## Density of states near the Fermi level, outward shift of the neighbours and defect formation energy across point defects in crystals that contain cobalt

Below are PBEsol values of density of states near the Fermi level, outward shift of the neighbours and defect formation energy for 17 point defects in crystals that contain cobalt, obtained with the unnamed plane-wave code.

```
crystal      crystal structure                                                       defect  DOS within 0.4 eV of the Fermi level (states/eV per atom)  mean outward shift of neighbours (Å)  defect formation energy (eV)
Hf2CoCu                 P4/mmm                                 Hf vacancy, cell of 31 atoms                                                       0.80                                 0.142                          2.15
CoNiSi4                   C2/m  Ni-on-Si antisite (next to 1 Co and 3 Ni), cell of 36 atoms                                                       0.31                                 0.098                          0.94
Ga5Fe3Co8                 R-3m                   Fe vacancy (site 1 of 2), cell of 47 atoms                                                       0.61                                 0.029                          2.12
Al4CoIr2                  R-3m           Ir-on-Al antisite (13-fold site), cell of 28 atoms                                                       0.59                                 0.007                          2.33
NbAlCo2                Heusler                                 Al vacancy, cell of 31 atoms                                                       0.57                                 0.003                          3.61
Al6Co3NiRu2               Pmmm                          Ni-on-Ru antisite, cell of 24 atoms                                                       0.43                                -0.004                         -0.02
Al10Co3PtRh                 Pm   Co vacancy (next to 8 Al, 1 Co and 1 Rh), cell of 29 atoms                                                       0.43                                -0.004                          1.94
NbCo4Pt                  F-43m                                 Pt vacancy, cell of 23 atoms                                                       1.37                                -0.009                          3.26
Al5Co4Pt                P4/mmm            Co-on-Al antisite (site 3 of 3), cell of 40 atoms                                                       0.53                                -0.016                          1.97
FeCo2Pt                   Pmmm                                 Co vacancy, cell of 31 atoms                                                       1.13                                -0.021                          1.66
CrCo3Si4                    R3   Si vacancy (next to 6 Co, 1 Cr and 6 Si), cell of 31 atoms                                                       0.85                                -0.026                          2.88
Co2PdPtSi4                  Pm   Co vacancy (next to 2 Co, 2 Pt and 6 Si), cell of 31 atoms                                                       0.32                                -0.030                          2.18
Al2CoCu                 P4/mmm                                 Al vacancy, cell of 31 atoms                                                       0.46                                -0.040                          2.32
Al6CoNiCu2                P3m1   Al vacancy (next to 6 Al, 3 Co and 3 Cu), cell of 29 atoms                                                       0.32                                -0.049                          2.90
MnFe6Co                   Amm2                   Fe vacancy (site 1 of 4), cell of 31 atoms                                                       1.06                                -0.069                          2.12
Hf4Co7Ge6                Im-3m                                 Hf vacancy, cell of 33 atoms                                                       0.49                                -0.070                          3.31
Ti2Al3Co                  Pmm2                   Al vacancy (site 5 of 6), cell of 47 atoms                                                       0.77                                -0.109                          2.36
```

Among these crystals, the Pt vacancy in NbCo4Pt shows the highest density of states near the Fermi level and the Ni-on-Si antisite in CoNiSi4 the lowest, with 1.37 states/eV per atom and 0.31 states/eV per atom. Across the table, the defect formation energy gives little indication of the density of states near the Fermi level.

Defect energies are for neutral defects, with atoms exchanged with the pure elements.